### Silicon vacancies: calculated gap between filled and empty levels and maximum atomic spin moment

Using GPAW with PBE, the gap between filled and empty levels and maximum atomic spin moment were calculated for 11 silicon vacancies, and the table below presents them side by side. It should be kept in mind that the geometries come from a prior relaxation with PBEsol.

```
crystal	crystal structure	defect	gap between filled and empty levels (eV)	max. spin moment of an atom (μB)
Si3Ge3N8	C2	Si vacancy (site 1 of 2), cell of 27 atoms	0.02	0.3
Si2CN4	Aea2	Si vacancy, cell of 27 atoms	0.10	0.3
SiO2	P3_221	Si vacancy, cell of 26 atoms	0.24	0.6
Si3N4	I-43d	Si vacancy, cell of 27 atoms	0.00	0.2
Si3Bi4O12	I-43d	Si vacancy, cell of 37 atoms	0.00	0.4
SiGeO4	P2_1	Si vacancy, cell of 23 atoms	1.10	0.6
Si5GeN8	I-4	Si vacancy (site 2 of 2), cell of 27 atoms	0.00	0.2
Si2GeN4	Cc	Si vacancy (site 1 of 2), cell of 27 atoms	0.00	0.3
Si9Ge	R3m	Si vacancy (site 9 of 9), cell of 29 atoms	0.00	0.0
HfSi2GeO8	I-4	Si vacancy (site 1 of 2), cell of 23 atoms	0.59	0.4
Si2N2O	Cmc2_1	Si vacancy, cell of 29 atoms	0.23	0.4
```

On the whole, the gap between filled and empty levels and the maximum atomic spin moment rise together: where the gap between filled and empty levels is larger, the maximum atomic spin moment is mostly larger too, with some exceptions. Compare the Si vacancy in Si3Ge3N8 with the Si vacancy in Si3Bi4O12: the Si vacancy in Si3Ge3N8 has the larger gap between filled and empty levels, 0.02 eV against 0.00 eV, while its maximum atomic spin moment of 0.3 μB is smaller than the 0.4 μB of the Si vacancy in Si3Bi4O12. Among the crystals in the table, 5 contain oxygen. Their mean gap between filled and empty levels is 0.43 eV, whereas the mean for the others is 0.02 eV.